# Table of gap between filled and empty levels, change in volume per atom, maximum atomic spin moment and distance to the site's neighbours for a set of point defects in crystals that contain magnesium

The table below lists the gap between filled and empty levels, change in volume per atom, maximum atomic spin moment and distance to the site's neighbours of 8 point defects in crystals that contain magnesium, all calculated with r2SCAN in the unnamed plane-wave code.

```
crystal    crystal structure                      defect  gap between filled and empty levels (eV)  change in volume (%)  max. spin moment of an atom (μB)  mean distance to neighbours (Å)
MgO                rock salt  Pd-doped, cell of 54 atoms                                     1.787                 1.158                             1.307                             2.21
Mg2CdSe3                  Cc  As-doped, cell of 36 atoms                                     0.527                 0.263                             0.421                             2.63
Mg2InSbN4             Pmn2_1  Cu-doped, cell of 32 atoms                                     0.388                -0.385                             0.561                             2.06
MgAlInSe4                I-4  Ge-doped, cell of 56 atoms                                     0.344                 0.368                             0.169                             2.53
Mg2PN3                Cmc2_1  Ag-doped, cell of 48 atoms                                     0.181                 0.951                             0.248                             2.26
Mg3Zn5O8                  Cm  Ag-doped, cell of 32 atoms                                     0.000                 1.898                             0.294                             2.21
MgZnSiO4                Imma  In-doped, cell of 56 atoms                                     0.000                 2.190                             0.056                             2.15
MgS                   P6_3mc  Ag-doped, cell of 32 atoms                                     0.000                 0.300                             0.215                             2.52
```

There is a general tendency for a larger maximum atomic spin moment to come with a larger gap between filled and empty levels, with some exceptions. Not every crystal fits, though. Ge-doped MgAlInSe4 has a gap between filled and empty levels of 0.344 eV against 0.000 eV for Ag-doped Mg3Zn5O8, but its maximum atomic spin moment, at 0.169 μB, is smaller than the 0.294 μB of Ag-doped Mg3Zn5O8.